The following table gives calculated values of maximum gap near the Fermi level and defect formation energy for 11 point defects in crystals that contain zinc. All values were obtained with r2SCAN in VASP 6.6.1.

| crystal | crystal structure | defect | max. gap near the Fermi level (eV) | defect formation energy (eV) |
|---|---|---|---|---|
| Zn2Hg2SeS3 | P3m1 | Zn-on-Hg antisite (next to 1 S and 3 Se), cell of 32 atoms | 0.33 | −1.54 |
| ZnCd2HgTe4 | P3m1 | Hg-on-Cd antisite (site 2 of 2), cell of 32 atoms | 0.55 | 0.77 |
| Zn5CdTeSe5 | Cm | Te-on-Zn antisite (site 2 of 5), cell of 36 atoms | 0.71 | 3.58 |
| ZnCd5Se4S2 | P3m1 | Se-on-S antisite (site 2 of 2), cell of 36 atoms | 1.15 | 0.10 |
| ZnCd5S6 | P3m1 | S vacancy (site 4 of 6), cell of 47 atoms | 1.31 | 3.36 |
| InGaZnO4 | R3m | Zn interstitial, cell of 29 atoms | 1.34 | 4.11 |
| ZnCd2SeS2 | P3m1 | Se vacancy, cell of 23 atoms | 1.63 | 2.45 |
| ZnCr2O4 | I4_1/amd | O vacancy, cell of 27 atoms | 1.71 | 5.28 |
| MgZn2O3 | P6_3mc | Zn vacancy (site 1 of 2), cell of 47 atoms | 1.73 | 6.14 |
| MgZnSiO4 | Imma | Si-on-Mg antisite, cell of 28 atoms | 1.79 | 5.38 |
| Mg3Zn2O5 | I4/mmm | Zn-on-Mg antisite (site 2 of 2), cell of 50 atoms | 2.80 | 2.92 |

Of the crystals listed, the Zn vacancy in MgZn2O3 has the highest defect formation energy, at 6.14 eV, and the Zn-on-Hg antisite in Zn2Hg2SeS3 the lowest defect formation energy, at −1.54 eV. In general, the defect formation energy increases with the maximum gap near the Fermi level, although the correspondence is not strict.

The Se vacancy in ZnCd2SeS2 departs from this tendency. Its maximum gap near the Fermi level is larger than that of the Te-on-Zn antisite in Zn5CdTeSe5 (1.63 eV against 0.71 eV), yet its defect formation energy is lower (2.45 eV against 3.58 eV). Another such case is that of the Zn-on-Mg antisite in Mg3Zn2O5 and the Zn interstitial in InGaZnO4. The maximum gap near the Fermi level of the Zn-on-Mg antisite in Mg3Zn2O5, 2.80 eV, is larger than that of the Zn interstitial in InGaZnO4, 1.34 eV, whereas the defect formation energy of the Zn-on-Mg antisite in Mg3Zn2O5 (2.92 eV) is lower than that of the Zn interstitial in InGaZnO4 (4.11 eV). Separating out the 5 crystals that contain oxygen gives a mean defect formation energy of 4.77 eV for this group and 1.45 eV for the others.

Only neutral defects are treated here, and their energies are referenced to the pure elements with which atoms are exchanged.